## Calculated Fermi velocity, maximum atomic spin moment and degree of spin polarisation near the Fermi level of crystals of the CsCl type

For 8 crystals of the CsCl type, the Fermi velocity, maximum atomic spin moment and degree of spin polarisation near the Fermi level were calculated with SCAN in GPAW and are given in the table. Unlike the other columns, the mean atomic mass is not calculated but taken from the formula.

```json
[
  {"crystal": "FePt", "mean Fermi velocity (×10⁵ m/s)": 3.77, "max. spin moment of an atom (μB)": 3.24, "degree of spin polarisation (%)": 72.5, "mean atomic mass (u)": 125.5},
  {"crystal": "FeCo", "mean Fermi velocity (×10⁵ m/s)": 6.02, "max. spin moment of an atom (μB)": 3.06, "degree of spin polarisation (%)": 18.1, "mean atomic mass (u)": 57.4},
  {"crystal": "HfV", "mean Fermi velocity (×10⁵ m/s)": 4.81, "max. spin moment of an atom (μB)": 1.97, "degree of spin polarisation (%)": 55.0, "mean atomic mass (u)": 114.7},
  {"crystal": "FeRh", "mean Fermi velocity (×10⁵ m/s)": 3.26, "max. spin moment of an atom (μB)": 3.38, "degree of spin polarisation (%)": 80.9, "mean atomic mass (u)": 79.4},
  {"crystal": "TiAu", "mean Fermi velocity (×10⁵ m/s)": 3.88, "max. spin moment of an atom (μB)": 0.68, "degree of spin polarisation (%)": 11.6, "mean atomic mass (u)": 122.4},
  {"crystal": "RhRu", "mean Fermi velocity (×10⁵ m/s)": 4.93, "max. spin moment of an atom (μB)": 1.35, "degree of spin polarisation (%)": 27.2, "mean atomic mass (u)": 102.0},
  {"crystal": "ZrV", "mean Fermi velocity (×10⁵ m/s)": 4.83, "max. spin moment of an atom (μB)": 1.99, "degree of spin polarisation (%)": 55.2, "mean atomic mass (u)": 71.1},
  {"crystal": "FePd", "mean Fermi velocity (×10⁵ m/s)": 3.49, "max. spin moment of an atom (μB)": 3.26, "degree of spin polarisation (%)": 75.0, "mean atomic mass (u)": 81.1}
]
```

Of all entries, FeCo has the highest Fermi velocity (6.02 ×10⁵ m/s) and FeRh the lowest Fermi velocity (3.26 ×10⁵ m/s). The Fermi velocity tends to fall as the degree of spin polarisation near the Fermi level rises across the table. Compared with TiAu, RhRu goes against the tendency. Its degree of spin polarisation near the Fermi level is higher (27.2 % against 11.6 %), but its Fermi velocity is higher (4.93 ×10⁵ m/s against 3.88 ×10⁵ m/s).